Table of density, formation energy, mean nearest-neighbour distance and minimum direct gap for crystals that contain lanthanum

Listed in this table are 11 crystals that contain lanthanum, together with their density, formation energy, mean nearest-neighbour distance and minimum direct gap. All values were calculated with r2SCAN using VASP 6.6.1.

| crystal | structure | density (g/cm³) | formation energy (eV/atom) | mean nearest-neighbour distance (Å) | minimum direct gap (eV) |
|---|---|---|---|---|---|
| LaY5Al2O12 | Cm | 5.1 | -3.7765 | 1.995 | 5.2 |
| La2Y2N3F3 | Pm | 5.7 | -2.8161 | 2.348 | 2.5 |
| LaLuCu2Te2O2 | P4mm | 7.8 | -2.0232 | 2.462 | 1.6 |
| LaZnPO | R-3m | 5.7 | -2.1187 | 2.418 | 1.5 |
| KLaZrTiO6 | I-4 | 5.3 | -3.4314 | 2.109 | 3.1 |
| LaBiO3 | P-3m1 | 8.3 | -2.4924 | 2.398 | 3.0 |
| LaCoO3 | R-3c | 7.4 | -2.5970 | 2.024 | 0.6 |
| LaYAl2O6 | P4/mmm | 6.0 | -3.6322 | 2.010 | 4.1 |
| NaLaHf2O6 | P4/mmm | 7.6 | -3.5984 | 2.192 | 4.4 |
| La2TaNbO8 | C2 | 6.8 | -3.5256 | 1.982 | 4.5 |
| LaMgAlO4 | I4mm | 5.0 | -2.7363 | 1.876 | 3.5 |

The values of formation energy lie between -3.7765 eV/atom, found for LaY5Al2O12, and -2.0232 eV/atom, found for LaLuCu2Te2O2. In general, a higher formation energy is accompanied by a smaller minimum direct gap, though the relation is not strict. Compare LaLuCu2Te2O2 and LaCoO3: the formation energy is higher for LaLuCu2Te2O2 (-2.0232 eV/atom against -2.5970 eV/atom), whereas the minimum direct gap of LaLuCu2Te2O2 is larger (1.6 eV against 0.6 eV). This does not follow the tendency. Of the crystals listed, 3 contain yttrium. Their mean formation energy is -3.4083 eV/atom, compared with -2.8154 eV/atom for the others.